Calculated distance to the site's neighbours and change in volume per atom of point defects in crystals that contain sulfur

In this example, 10 point defects in crystals that contain sulfur are compared. Their distance to the site's neighbours and change in volume per atom were calculated with PBEsol, using the unnamed plane-wave code.

| crystal | crystal structure | defect | mean distance to neighbours (Å) | change in volume (%) |
|---|---|---|---|---|
| TiNiBi2S6 | R3 | Hg-doped, cell of 40 atoms | 2.878 | -2.052 |
| Sc2S3 | Fddd | Y-doped, cell of 40 atoms | 2.666 | 1.251 |
| CdS | zinc blende | Na-doped, cell of 32 atoms | 2.649 | 0.563 |
| CuInS2 | I-42d | Sb-doped, cell of 32 atoms | 2.640 | 1.190 |
| Mg2Zn2SiGeS8 | C2/m | In-doped, cell of 28 atoms | 2.578 | 2.214 |
| GeS2 | I-42d | 3.12% Te | 2.544 | 1.646 |
| ZnGa2S4 | P-42m | Ag-doped, cell of 28 atoms | 2.444 | 1.474 |
| Co2NiS4 | spinel | 12.5% As | 2.372 | 1.204 |
| Ge3TeSeS | P3m1 | Cu-doped, cell of 24 atoms | 2.278 | -1.493 |
| PtS | P4_2/mmc | C-doped, cell of 32 atoms | 2.029 | -2.579 |

In this table, change in volume per atom and distance to the site's neighbours are not related in any clear way. The smallest change in volume per atom in this set, -2.579 %, belongs to C-doped PtS, and the largest change in volume per atom, 2.214 %, belongs to In-doped Mg2Zn2SiGeS8.